For 12 crystals that contain gold, I calculated the volume per atom and formation energy with r2SCAN in VASP, and the results are in the table below. The mean atomic mass in the table is not a calculated result. It follows directly from the formula.

| crystal | structure | volume per atom (Å³) | mean atomic mass (u) | formation energy (eV/atom) |
|---|---|---|---|---|
| Al5AuS8 | F-43m | 18.343 | 42.0 | −1.09 |
| AlAuO2 | P3m1 | 12.986 | 64.0 | −1.52 |
| Ca2AgAu3Si2S8 | P2 | 23.035 | 68.2 | −0.91 |
| K3AuGe4 | Pmmn | 30.319 | 75.6 | −0.32 |
| SrMnAuAs2 | I-4m2 | 22.055 | 97.9 | −0.72 |
| Sr2Au3PdGe4 | Ibam | 21.034 | 116.3 | −0.58 |
| YAuGe | P6_3mc | 20.907 | 119.5 | −0.94 |
| In2AuSb3 | P-3m1 | 26.675 | 132.0 | −0.05 |
| NaAu4Sb2 | R-3m | 22.780 | 150.6 | −0.14 |
| AuPd | Imma | 16.214 | 151.7 | −0.09 |
| Ag3Au2Pt | C2 | 16.959 | 152.1 | −0.06 |
| TiAu8 | I4/mmm | 17.425 | 180.4 | −0.11 |

In terms of volume per atom, the range runs from 12.986 Å³ for AlAuO2 up to 30.319 Å³ for K3AuGe4. For these crystals, the mean atomic mass does not follow the volume per atom in any obvious way. Averaged over the 3 crystals that contain germanium, the volume per atom comes to 24.087 Å³. For the rest it is 19.608 Å³. Although Ca2AgAu3Si2S8 and NaAu4Sb2 are nearly matched in volume per atom (23.035 Å³ and 22.780 Å³), their mean atomic mass is quite different, 68.2 u for Ca2AgAu3Si2S8 and 150.6 u for NaAu4Sb2.